**Calculated substitution energy and maximum gap near the Fermi level of sulfur-doped crystals that contain selenium**

Here are the calculated substitution energy and maximum gap near the Fermi level of 8 sulfur-doped crystals that contain selenium. Method: r2SCAN+D3(BJ), run in VASP 6.6.1.

```
crystal,crystal structure,defect,substitution energy (eV),max. gap near the Fermi level (eV)
Sb4Te5Se,R3m,"S-doped, cell of 40 atoms",0.06,0.3
BiSb3Te3Se3,R3m,"S-doped, cell of 30 atoms",-0.14,0.4
Bi3SbTe5Se,R3m,"S-doped, cell of 40 atoms",0.04,0.6
Bi2Se3,R-3m,"S-doped, cell of 35 atoms",-0.08,0.6
BiSbTeSe2,Cm,"S-doped, cell of 30 atoms",0.01,0.7
ZrHf3Se8,P2/m,"S-doped, cell of 24 atoms",-0.48,0.8
InSe,P6_3/mmc,"S-doped, cell of 32 atoms",-0.14,0.9
AlSe,P-6m2,"S-doped, cell of 32 atoms",-0.43,1.5
```

Of all crystals here, S-doped AlSe has the largest maximum gap near the Fermi level (1.5 eV) and S-doped Sb4Te5Se the smallest maximum gap near the Fermi level (0.3 eV). Crystals with a higher substitution energy mostly have a smaller maximum gap near the Fermi level.

S-doped BiSbTeSe2 and S-doped BiSb3Te3Se3 break the trend. With 0.01 eV, the substitution energy of S-doped BiSbTeSe2 is higher than the −0.14 eV of S-doped BiSb3Te3Se3. The maximum gap near the Fermi level of S-doped BiSbTeSe2 is larger, though: 0.7 eV against 0.4 eV. Of the crystals, 4 contain tellurium. Their mean maximum gap near the Fermi level is 0.5 eV, against 0.9 eV for the others.